Computed mean nearest-neighbour distance and surface energy of films that contain tellurium

We calculated the mean nearest-neighbour distance and surface energy of 12 films that contain tellurium with Stillinger-Weber. The calculations were run in LAMMPS, and the results are collected in the table below.

| crystal | crystal structure | film | mean nearest-neighbour distance (Å) | surface energy (J/m²) |
|---|---|---|---|---|
| Zn2TeSe(11-20) | R3m | 8.4 Å | 2.507 | 0.781 |
| ZnCd2TeSe2(11-20) | P3m1 | 8.8 Å | 2.570 | 0.759 |
| CdTe(110) | zinc blende | 11.4 Å | 2.817 | 0.551 |
| ZnCd2Hg3Te3S3(010) | Cm | 19.5 Å | 2.533 | 0.577 |
| Hg6Te5Se(010) | Cm | 6.8 Å | 2.732 | 0.428 |
| ZnCdTeSe(11-20) | R3m | 10.9 Å | 2.546 | 0.748 |
| Cd4Te2SeS(010) | Cm | 11.0 Å | 2.623 | 0.647 |
| Cd3Te2Se(010) | Imm2 | 13.8 Å | 2.689 | 0.613 |
| HgTe(110) | zinc blende | 7.0 Å | 2.797 | 0.422 |
| ZnTe(110) | zinc blende | 6.4 Å | 2.642 | 0.720 |
| Zn6TeSe3S2(100) | C2 | 6.0 Å | 2.411 | 1.004 |
| Zn5Te2Se3(100) | Imm2 | 8.2 Å | 2.496 | 0.823 |

- Among these crystals the mean nearest-neighbour distance is largest for CdTe(110) and smallest for Zn6TeSe3S2(100), with values of 2.817 Å and 2.411 Å.
- As a rule, crystals with a larger mean nearest-neighbour distance have a lower surface energy, though the tendency is not strict.
- Compare ZnTe(110) with ZnCd2Hg3Te3S3(010): the mean nearest-neighbour distance of ZnTe(110) is larger (2.642 Å against 2.533 Å), while its surface energy is higher (0.720 J/m² against 0.577 J/m²). This runs against the tendency.